Below are density of states near the Fermi level, volume per atom and density of 9 crystals of space group Cmmm. The values come from vdW-DF-C09 calculations run in SIESTA.

```
crystal  DOS within 0.2 eV of the Fermi level (states/eV per atom)  volume per atom (Å³)  density (g/cm³)
HfW3N4                                                        0.46                 10.46           15.605
CuRu                                                          1.29                 12.87           10.616
HfMo3N4                                                       0.67                 10.38           10.442
IrSO                                                          0.56                 13.62            9.767
CoCu                                                          1.04                 11.01            9.238
HfTiGe2                                                       0.46                 17.23            8.952
TaSO                                                          0.49                 15.12            8.382
ZrTiGe2                                                       0.45                 17.38            6.790
AlCu                                                          0.27                 13.55            5.549
```

ZrTiGe2 has the largest volume per atom, 17.38 Å³. HfMo3N4 has the smallest, 10.38 Å³. As a rule, the density is lower in crystals whose volume per atom is larger. Compare HfTiGe2 and AlCu: volume per atom is 17.23 Å³ and 13.55 Å³, density is 8.952 g/cm³ and 5.549 g/cm³. So HfTiGe2 has the larger volume per atom but the higher density. The higher density of HfTiGe2 comes from heavier atoms, not tighter packing. Mean atomic mass is 92.90 u for HfTiGe2 and 45.26 u for AlCu. Since density is mean atomic mass divided by volume per atom, this outweighs the larger volume per atom of HfTiGe2. Similar volume per atom does not mean similar density. IrSO: 13.62 Å³, 9.767 g/cm³. AlCu: 13.55 Å³, 5.549 g/cm³.